**Bulk modulus, longitudinal speed of sound and heat capacity at 300 K for a set of crystals of three elements**

Here we list bulk modulus, longitudinal speed of sound and heat capacity at 300 K for 16 crystals of three elements. The calculations used PET-OMAD-S and were run in UPET 0.3.1. The mean atomic mass is given by the formula of each crystal. It is not a result of the calculations.

```
crystal                bulk modulus (GPa)  longitudinal speed of sound (km/s)  isobaric heat capacity at 300 K (J/(K·mol of atoms))  mean atomic mass (u)
ScTiN2 (P4/mmm)                     231.9                               9.700                                                 18.39                    30
WSi3C4 (P3m1)                       220.2                               7.835                                                 15.43                    40
InB3P4 (P-4m2)                      125.8                               7.529                                                 17.66                    34
TiWN2 (P-6m2)                       303.2                               7.242                                                 18.32                    65
TaMoC2 (P-3m1)                      319.6                               7.148                                                 18.92                    75
YCo3B2 (P6/mmm)                     207.6                               6.838                                                 20.85                    48
CdGeO3 (R-3)                        163.3                               5.861                                                 19.48                    47
TaNbIr6 (Fm-3m)                     313.7                               5.343                                                 24.11                   178
NbFeSb (half-Heusler)               153.2                               5.317                                                 23.37                    90
GaAl3As4 (P-43m)                     66.3                               5.311                                                 22.50                    56
Zn3CdS4 (Cm)                         70.9                               4.954                                                 22.80                    55
In4SbP3 (P-43m)                      56.7                               4.289                                                 23.22                    84
MgZn3Se4 (Cm)                        56.6                               4.245                                                 23.61                    67
La3InN (Pm-3m)                       66.3                               3.966                                                 24.31                   109
Zn3HgSe4 (P-43m)                     59.1                               3.836                                                 23.94                    89
LiInTe2 (I-42d)                      26.9                               2.974                                                 23.66                    94
```

Sorting by bulk modulus roughly sorts by longitudinal speed of sound too. Crystals with a higher bulk modulus mostly have a higher longitudinal speed of sound. TaNbIr6 is an exception. Its bulk modulus is higher than that of InB3P4 (313.7 GPa against 125.8 GPa). Yet its longitudinal speed of sound is lower: 5.343 km/s against 7.529 km/s. This also happens for TaMoC2 and ScTiN2. TaMoC2 has a higher bulk modulus than ScTiN2 (319.6 GPa vs. 231.9 GPa). Its longitudinal speed of sound is still lower than that of ScTiN2 (7.148 km/s vs. 9.700 km/s). TaMoC2 has the highest bulk modulus in the table, 319.6 GPa. LiInTe2 has the lowest bulk modulus, 26.9 GPa.